**A table of outward shift of the neighbours and maximum shift of a host atom for point defects in crystals that contain indium**

The table lists outward shift of the neighbours and maximum shift of a host atom for 20 point defects in crystals that contain indium. All values were obtained from r2SCAN calculations in the unnamed plane-wave code.

<table>
<tr><th>crystal</th><th>crystal structure</th><th>defect</th><th>mean outward shift of neighbours (Å)</th><th>max. shift of a host atom (Å)</th></tr>
<tr><td>In6As5P</td><td>P3m1</td><td>As vacancy (site 4 of 5), cell of 35 atoms</td><td>-0.318</td><td>0.37</td></tr>
<tr><td>AlGaInSb2P</td><td>C222_1</td><td>Ga vacancy, cell of 23 atoms</td><td>-0.306</td><td>0.34</td></tr>
<tr><td>InBP2</td><td>P3m1</td><td>B-on-P antisite (3-fold site), cell of 36 atoms</td><td>-0.249</td><td>0.34</td></tr>
<tr><td>In6SbAs5</td><td>Pm</td><td>In vacancy (site 3 of 6), cell of 23 atoms</td><td>-0.195</td><td>0.27</td></tr>
<tr><td>InAgSe2</td><td>I-42d</td><td>In vacancy, cell of 31 atoms</td><td>-0.157</td><td>0.24</td></tr>
<tr><td>In</td><td>R-3m</td><td>In vacancy, cell of 26 atoms</td><td>-0.076</td><td>0.16</td></tr>
<tr><td>AlGaIn2N4</td><td>Pm</td><td>Al-on-Ga antisite, cell of 32 atoms</td><td>-0.051</td><td>0.05</td></tr>
<tr><td>InBO3</td><td>R-3c</td><td>B vacancy, cell of 39 atoms</td><td>-0.045</td><td>0.05</td></tr>
<tr><td>In4CuAg</td><td>I422</td><td>Cu-on-In antisite, cell of 24 atoms</td><td>-0.037</td><td>0.12</td></tr>
<tr><td>Al2In2P3N</td><td>P3m1</td><td>N vacancy, cell of 31 atoms</td><td>-0.032</td><td>0.48</td></tr>
<tr><td>InAg3</td><td>Cu3Au type</td><td>Ag-on-In antisite, cell of 32 atoms</td><td>-0.021</td><td>0.02</td></tr>
<tr><td>ScInN2</td><td>R-3m</td><td>N vacancy (next to 6 In), cell of 31 atoms</td><td>0.011</td><td>0.02</td></tr>
<tr><td>In4Te3</td><td>R-3m</td><td>Te vacancy (site 2 of 2), cell of 27 atoms</td><td>0.013</td><td>0.24</td></tr>
<tr><td>AlIn7N8</td><td>Cm</td><td>N vacancy (site 1 of 6), cell of 31 atoms</td><td>0.021</td><td>0.45</td></tr>
<tr><td>Y3ScAl4In4N12</td><td>P3m1</td><td>Y-on-In antisite (site 1 of 2), cell of 24 atoms</td><td>0.033</td><td>0.10</td></tr>
<tr><td>In4SbP3</td><td>P3m1</td><td>Sb-on-In antisite (site 3 of 4), cell of 32 atoms</td><td>0.095</td><td>0.13</td></tr>
<tr><td>ScAlInN3</td><td>P-3m1</td><td>Sc vacancy, cell of 47 atoms</td><td>0.105</td><td>0.12</td></tr>
<tr><td>AgInTe2</td><td>I-42d</td><td>Te-on-In antisite, cell of 32 atoms</td><td>0.201</td><td>0.24</td></tr>
<tr><td>YGaIn2N4</td><td>Cm</td><td>Ga vacancy, cell of 31 atoms</td><td>0.326</td><td>0.39</td></tr>
<tr><td>GaInCu2O4</td><td>C2/m</td><td>Ga vacancy, cell of 31 atoms</td><td>0.344</td><td>0.39</td></tr>
</table>

Among the 3 crystals that contain scandium, the mean maximum shift of a host atom is 0.08 Å. For all others it is 0.25 Å. No clear relation between maximum shift of a host atom and outward shift of the neighbours is apparent in this table.